Calculated transverse speed of sound, shear modulus and Poisson's ratio of crystals that contain strontium

I ran MACE-MPA-0+D3(BJ) calculations in MACE for 11 crystals that contain strontium, and the table below gives the transverse speed of sound, shear modulus and Poisson's ratio that came out of them. The column with the mean atomic mass needs no calculation, as it is fixed by the formula.

```
crystal,transverse speed of sound (km/s),mean atomic mass (u),shear modulus (GPa),Poisson's ratio
BaSrTi2O6 (Fm-3m),4.5,41.67,113.74,0.240
BaSrHf2O6 (Fm-3m),3.6,67.79,102.24,0.247
SrZrO3 (cubic perovskite),4.2,45.37,90.65,0.264
BaSrZr2O6 (Fm-3m),4.0,50.34,90.05,0.262
Sr2Ta2O7 (Fd-3m),3.5,59.01,85.76,0.254
Sr2HfPbO6 (Fm-3m),3.2,65.69,77.17,0.276
Sr2ZrPdO6 (Fm-3m),3.4,46.89,67.85,0.298
Sr2TaBiO6 (P2_1/c),2.6,66.12,48.49,0.319
SrS (rock salt),3.1,59.84,35.47,0.226
SrCaO4 (C2/m),2.9,31.95,31.39,0.345
Sr4Sb2O (I4/mmm),2.4,87.14,28.93,0.232
```

- The shear modulus ranges from 28.93 GPa for Sr4Sb2O up to 113.74 GPa for BaSrTi2O6.
- The shear modulus and the transverse speed of sound broadly go together here, so that a higher shear modulus usually comes with a higher transverse speed of sound.
- An example that does not follow the pattern is BaSrHf2O6, whose shear modulus of 102.24 GPa exceeds the 90.65 GPa of SrZrO3, while the transverse speed of sound of BaSrHf2O6 (3.6 km/s) is lower than that of SrZrO3 (4.2 km/s).
- The series BaSrTi2O6 113.74 GPa, BaSrZr2O6 90.05 GPa, BaSrHf2O6 102.24 GPa, in which a single element is replaced by the next one down its group, shows the shear modulus going up at some steps and down at others.
- The mean shear modulus is 102.01 GPa for the 3 crystals that contain barium and 58.21 GPa for all the others.